## Point defects in crystals that contain molybdenum and their change in volume per atom and density of states near the Fermi level

Here we look at 8 point defects in crystals that contain molybdenum. For each one, PBEsol calculations in GPAW gave the change in volume per atom and density of states near the Fermi level shown in the table.

```
crystal	crystal structure	defect	change in volume (%)	DOS within 0.4 eV of the Fermi level (states/eV per atom)
MoP	WC type	W-doped, +1.2% biaxial strain in the (0001) plane, cell of 36 atoms	0.0	0.4
Al5Mo3	Pmmm	8.33% Nb	0.6	0.6
WMo2C3	P-6m2	25% Nb	1.7	0.3
MoH	P4_2/mmc	6.25% F	2.9	0.6
NbMo2	CdI2 type	Sn-doped, cell of 27 atoms	0.3	0.9
Al5CuWMo	P4/mmm	Sn-doped, cell of 32 atoms	1.7	0.2
Mo	bcc	6.25% Pb	2.6	0.6
W5Mo3	C2/m	16.7% Re	-0.3	0.6
```

MoH with 6.25% F has the largest change in volume per atom, 2.9 %, and W5Mo3 with 16.7% Re the smallest, -0.3 %. Compare the density of states near the Fermi level and change in volume per atom columns: no clear pattern links them.